# Volume per atom and density across crystals of space group I-4m2 that contain selenium

We run SevenNet-0 calculations in SevenNet on 14 crystals of space group I-4m2 that contain selenium and collect their volume per atom and density in the table below. We don't compute the mean atomic mass. It follows directly from the chemical formula.

```json
[
  {"crystal": "Hg5TeSe4", "volume per atom (Å³)": 32.0, "mean atomic mass (u)": 145, "density (g/cm³)": 7.494},
  {"crystal": "Hg3Se2S", "volume per atom (Å³)": 29.6, "mean atomic mass (u)": 132, "density (g/cm³)": 7.415},
  {"crystal": "Bi2TeSe2", "volume per atom (Å³)": 37.1, "mean atomic mass (u)": 141, "density (g/cm³)": 6.298},
  {"crystal": "Cd3Hg2Te4Se", "volume per atom (Å³)": 35.3, "mean atomic mass (u)": 133, "density (g/cm³)": 6.250},
  {"crystal": "GeBiSbSe4", "volume per atom (Å³)": 28.0, "mean atomic mass (u)": 103, "density (g/cm³)": 6.088},
  {"crystal": "Ga2GeTe2Se2", "volume per atom (Å³)": 26.0, "mean atomic mass (u)": 89, "density (g/cm³)": 5.704},
  {"crystal": "Zn2Cd3Te4Se", "volume per atom (Å³)": 32.2, "mean atomic mass (u)": 106, "density (g/cm³)": 5.448},
  {"crystal": "Zn5TeSe4", "volume per atom (Å³)": 24.8, "mean atomic mass (u)": 77, "density (g/cm³)": 5.168},
  {"crystal": "ScGeSbSe4", "volume per atom (Å³)": 25.6, "mean atomic mass (u)": 79, "density (g/cm³)": 5.136},
  {"crystal": "Sc2GeTe2Se2", "volume per atom (Å³)": 26.6, "mean atomic mass (u)": 82, "density (g/cm³)": 5.128},
  {"crystal": "Cd3Se2S", "volume per atom (Å³)": 28.7, "mean atomic mass (u)": 88, "density (g/cm³)": 5.088},
  {"crystal": "Ga2CuPSe2", "volume per atom (Å³)": 21.9, "mean atomic mass (u)": 65, "density (g/cm³)": 4.946},
  {"crystal": "Y2CuPSe2", "volume per atom (Å³)": 29.2, "mean atomic mass (u)": 72, "density (g/cm³)": 4.080},
  {"crystal": "Mg3Se2S", "volume per atom (Å³)": 25.7, "mean atomic mass (u)": 44, "density (g/cm³)": 2.836}
]
```

When the density goes up, the mean atomic mass mostly goes up with it. Zn5TeSe4 breaks this: its density is 5.168 g/cm³ against 5.088 g/cm³ for Cd3Se2S, so it has the higher density, yet its mean atomic mass of 77 u is lower than the 88 u of Cd3Se2S. Among these crystals, 3 contain mercury. Their density averages 7.053 g/cm³, compared with 5.084 g/cm³ for the others.